A survey of crystals of two elements by calculated density and volume per atom

Listed below are 13 crystals of two elements, each with its density and volume per atom as calculated with PBE in the unnamed code.

```
crystal    structure  density (g/cm³)  volume per atom (Å³)
FeSi       rock salt             5.32                  13.1
RhSi3     Cu3Au type             5.51                  14.1
WSi        rock salt            11.08                  15.9
GeS3      Cu3Au type             3.98                  17.6
SrRe2    cubic Laves            12.73                  20.0
AlCd2       P6_3/mmc             6.51                  21.4
TaTl       rock salt            13.93                  23.0
TaSb          P4/mmm            10.35                  24.3
Y2F            Pn-3m             4.37                  24.9
La3Zr          Fm-3m             6.58                  32.0
Tl2Br           R-3m             7.89                  34.3
Sr2In         P6/mmm             4.58                  35.1
Al3Cl      ReO3 type             1.22                  39.6
```

At the top of the range in density stands TaTl with 13.93 g/cm³, while Al3Cl, with 1.22 g/cm³, sits at the bottom. Here the density and the volume per atom appear to vary independently of each other. For a crystal, the density follows from the mean atomic mass divided by the volume per atom. Taking u and Å³ as units, the factor 1.6605 gives the value in g/cm³.